Here we list band gaps for 8 crystals of space group Cmcm. The calculations used revPBE and were run in GPAW 26.7.0. Structure relaxation was done with PBE prior to the calculations listed here. Mean atomic mass comes from the chemical formula, not from the calculations.

| crystal | mean atomic mass (u) | band gap (eV) |
|---|---|---|
| LiZnF3 | 25.86 | 4.497 |
| MgTi2O5 | 25.00 | 2.838 |
| Na2AgSb | 68.90 | 0.688 |
| Ga2Tl2Te3Se | 126.25 | 0.600 |
| NaHf2CuSe5 | 93.15 | 0.583 |
| LiHf2CuSe5 | 91.37 | 0.490 |
| CaSi | 34.08 | 0.000 |
| Li | 6.94 | 0.000 |

Knowing the band gap of a crystal here does not help predict its mean atomic mass.